The table below lists the electron affinity and band gap of 14 films that contain aluminium, as I calculated them with HSE06@PBE in GPAW. All calculations start from structures that I relaxed earlier with PBEsol.

\begin{tabular}{lrrrr}
\hline
crystal & crystal structure & film & electron affinity (eV) & band gap (eV) \\
\hline
LaAlH6(11-20) & R-3m & 12.9 Å & 2.63 & 3.3 \\
AlAgO2(11-20) & P6\_3/mmc & 5.8 Å & 3.46 & 2.9 \\
AlP(10-10) & wurtzite & 10.0 Å & 3.60 & 2.6 \\
AlBBiAs(11-20) & R3m & 7.9 Å & 3.86 & 1.0 \\
AlGaInN3(010) & Cm & 9.8 Å & 3.74 & 2.3 \\
AlGaInAs3(100) & Imm2 & 6.2 Å & 4.60 & 0.7 \\
Al4GaP5(100) & Imm2 & 7.7 Å & 4.06 & 2.1 \\
TaAlO4(010) & C2/c & 15.0 Å & 3.18 & 5.0 \\
Al6SbAsP4(010) & Cm & 17.9 Å & 4.25 & 1.2 \\
Al3InO6(100) & – & 12 Å, In at the surface & 2.95 & 4.8 \\
Li4TaAlO6(010) & Amm2 & 5.2 Å & 1.25 & 5.2 \\
AlInAsP(11-20) & P3m1 & 6.1 Å & 4.25 & 1.5 \\
AlGaInP3(010) & Imm2 & 5.9 Å & 4.73 & 1.0 \\
Al2O3(10-11) & R-3c & 5.9 Å & 2.69 & 6.9 \\
\hline
\end{tabular}

The electron affinity ranges from 1.25 eV for Li4TaAlO6(010) to 4.73 eV for AlGaInP3(010). Crystals with a larger band gap mostly have a smaller electron affinity. I note AlInAsP(11-20) and AlBBiAs(11-20) as one departure from the rule. The band gap of AlInAsP(11-20) (1.5 eV) is larger than that of AlBBiAs(11-20) (1.0 eV), and still its electron affinity, 4.25 eV, is larger than 3.86 eV. I split the table into the 5 crystals that contain oxygen and the others. The mean electron affinity is 2.71 eV for the first group and 3.97 eV for the second.